# Calculated minimum direct gap, density and volume per atom of crystals of space group Cm

The minimum direct gap, density and volume per atom of 8 crystals of space group Cm were computed with PBE in CP2K 2026.2. The table collects the results.

| crystal | minimum direct gap (eV) | density (g/cm³) | volume per atom (Å³) |
|---|---|---|---|
| TaNbN2 | 0.7 | 11.43 | 10.96 |
| Al5GaP5N | 0.9 | 2.73 | 18.94 |
| MgZnTe2 | 1.3 | 4.43 | 32.33 |
| GeSn5O6 | 1.3 | 5.60 | 18.83 |
| Sc3GaN4 | 1.3 | 4.12 | 13.12 |
| Si5SnC6 | 1.7 | 4.04 | 11.35 |
| YGaN2 | 1.9 | 5.36 | 14.47 |
| Sc2GeSnO7 | 3.5 | 4.30 | 13.79 |

The volume per atom and the density show no clear relation in this table. The density follows from the mean atomic mass and the volume per atom. Dividing the mass in u by the volume in Å³ and multiplying by 1.6605 gives the density in g/cm³. MgZnTe2 has the largest volume per atom, at 32.33 Å³, and TaNbN2 the smallest, at 10.96 Å³.